# Overview of band gap, density and mean nearest-neighbour distance in crystals of space group C2/m

This table collects calculated band gap, density and mean nearest-neighbour distance for 6 crystals of space group C2/m. The calculations used PBEsol and were carried out in ABINIT 10.8.3.

| crystal | band gap (eV) | density (g/cm³) | mean nearest-neighbour distance (Å) |
|---|---|---|---|
| ZnBeO2 | 2.4 | 4.32 | 1.658 |
| SiGe3O8 | 2.3 | 5.76 | 1.824 |
| TiO2 | 2.8 | 3.75 | 1.848 |
| Ga2O3 | 2.2 | 5.90 | 1.866 |
| Sc2GaInN4 | 1.7 | 6.18 | 2.192 |
| Bi | 0.0 | 10.74 | 3.177 |

At 10.74 g/cm³, the density of Bi is the highest in the set. The density of TiO2, 3.75 g/cm³, is the lowest. In this table, band gap and density give opposite orderings of the crystals, with no exceptions.